**Table of band gap, mean nearest-neighbour distance and density for crystals of space group Cm**

The following entries cover 12 crystals of space group Cm. Their band gap, mean nearest-neighbour distance and density are calculated values, obtained with r2SCAN+rVV10 in VASP 6.6.1. The column of mean atomic mass is fixed by the formula of each crystal and is not a computed result.

| crystal | mean atomic mass (u) | band gap (eV) | mean nearest-neighbour distance (Å) | density (g/cm³) |
|---|---|---|---|---|
| AlB2PN2 | 17.9 | 1.728 | 1.591 | 2.233 |
| AlBPN | 20.7 | 0.000 | 1.727 | 2.711 |
| AlB2AsN2 | 25.3 | 1.583 | 1.606 | 2.983 |
| AlBN2 | 16.5 | 3.521 | 1.584 | 3.059 |
| AlB2SbN2 | 33.1 | 0.520 | 1.656 | 3.469 |
| Al3InB2N6 | 25.1 | 1.407 | 1.660 | 3.605 |
| Mg2CdGeS4 | 45.2 | 0.000 | 2.528 | 3.988 |
| Al2GaInAs2P2 | 56.3 | 1.256 | 2.425 | 4.120 |
| Al2Ga2SbN3 | 44.6 | 0.000 | 1.985 | 4.480 |
| AgCNO | 37.5 | 2.548 | 1.445 | 4.570 |
| ZrNbMo4S12 | 52.9 | 0.000 | 2.418 | 4.680 |
| Sb3AsSeS2 | 83.3 | 0.000 | 2.398 | 4.896 |

As a rule, though not without exceptions, the crystals whose band gap is larger have the smaller mean nearest-neighbour distance. Compared with AlBPN, Al2GaInAs2P2 has the larger band gap (1.256 eV against 0.000 eV) and yet the larger mean nearest-neighbour distance (2.425 Å against 1.727 Å).

Of the crystals listed, Mg2CdGeS4 has the largest mean nearest-neighbour distance, at 2.528 Å, and AgCNO the smallest, at 1.445 Å. Descending a group in one element gives the series AlB2PN2 1.591 Å, AlB2AsN2 1.606 Å, AlB2SbN2 1.656 Å, and the mean nearest-neighbour distance rises at every step.